With PBEsol in the unnamed plane-wave code, the density and mean nearest-neighbour distance were calculated for 13 crystals of space group P4/mmm. The results are listed in the table. Unlike the other columns, the mean atomic mass is taken from the formula. No calculation is needed for it.

| crystal | density (g/cm³) | mean atomic mass (u) | mean nearest-neighbour distance (Å) |
|---|---|---|---|
| Ta3W | 17.7 | 181.7 | 2.8082 |
| NiPt2Sn | 15.8 | 141.9 | 2.7635 |
| NbRh | 10.6 | 97.9 | 2.7687 |
| ScHfCu2 | 8.8 | 87.6 | 2.7627 |
| Al5Rh2Ru3 | 8.1 | 64.4 | 2.5651 |
| La2CuAg | 7.6 | 112.3 | 3.1296 |
| ZnCd3Pb2Se6 | 7.5 | 107.6 | 2.7431 |
| Ti2CoCu | 6.8 | 54.6 | 2.5828 |
| Mg2AgPd | 6.6 | 65.7 | 2.7578 |
| In2SeS | 6.1 | 85.2 | 2.8365 |
| YScCu2 | 5.9 | 65.2 | 2.8763 |
| Sr3Zr2RuO9 | 5.7 | 46.0 | 2.1754 |
| BaCaZr2O6 | 5.3 | 45.6 | 2.2268 |

The mean atomic mass and the density tend to rise together. A higher mean atomic mass is mostly found with a higher density. One exception is In2SeS compared with Al5Rh2Ru3: In2SeS has the higher mean atomic mass of the two (85.2 u against 64.4 u), yet its density is lower (6.1 g/cm³ against 8.1 g/cm³).

Heavier atoms are found in In2SeS than in Al5Rh2Ru3. Even so, In2SeS is less dense. Density is the mean atomic mass divided by the volume per atom, and the volume per atom of In2SeS is 23.3 Å³, against 13.1 Å³ for Al5Rh2Ru3. The larger volume is the reason. Of all entries, the density of Ta3W is highest (17.7 g/cm³). That of BaCaZr2O6 is lowest (5.3 g/cm³).